The values of change in volume per atom and distance to the site's neighbours shown here for 10 nitrogen-doped crystals that contain oxygen were obtained from calculations with MACE-MPA-0, run in MACE 0.3.16.

| crystal | crystal structure | defect | change in volume (%) | mean distance to neighbours (Å) |
|---|---|---|---|---|
| SrNb2PbO6 | P4/mmm | N-doped, cell of 30 atoms | 0.1 | 2.090 |
| SrTiO3 | P4/mmm | N-doped, +1% biaxial strain in the (001) plane, cell of 30 atoms | 0.9 | 1.904 |
| WMoO6 | P4mm | N-doped, cell of 32 atoms | 1.1 | 1.762 |
| Ni3O8 | R-3 | N-doped, cell of 33 atoms | 0.7 | 1.409 |
| SrAg4PbO4 | C2 | N-doped, cell of 30 atoms | -0.5 | 2.050 |
| GaInO3 | P6_3/mmc | N-doped, cell of 30 atoms | 0.3 | 1.922 |
| Sc2AlGaO6 | Cm | N-doped, cell of 40 atoms | 0.5 | 1.991 |
| Al2O3 | R-3 | N-doped, cell of 40 atoms | 0.5 | 1.903 |
| NaTlO2 | R-3m | N-doped, cell of 28 atoms | 0.2 | 2.444 |
| Sr2CaO3 | P-3m1 | N-doped, −2.4% biaxial strain in the (0001) plane, cell of 24 atoms | 0.3 | 2.502 |

Crystals with a larger change in volume per atom tend to have a smaller distance to the site's neighbours, though not in every case. The comparison of N-doped Sr2CaO3 with N-doped SrAg4PbO4 runs against the tendency: the change in volume per atom of N-doped Sr2CaO3 is larger (0.3 % against -0.5 %), whereas its distance to the site's neighbours is larger (2.502 Å against 2.050 Å). In distance to the site's neighbours, the table spans from N-doped Ni3O8, at 1.409 Å, up to N-doped Sr2CaO3, at 2.502 Å.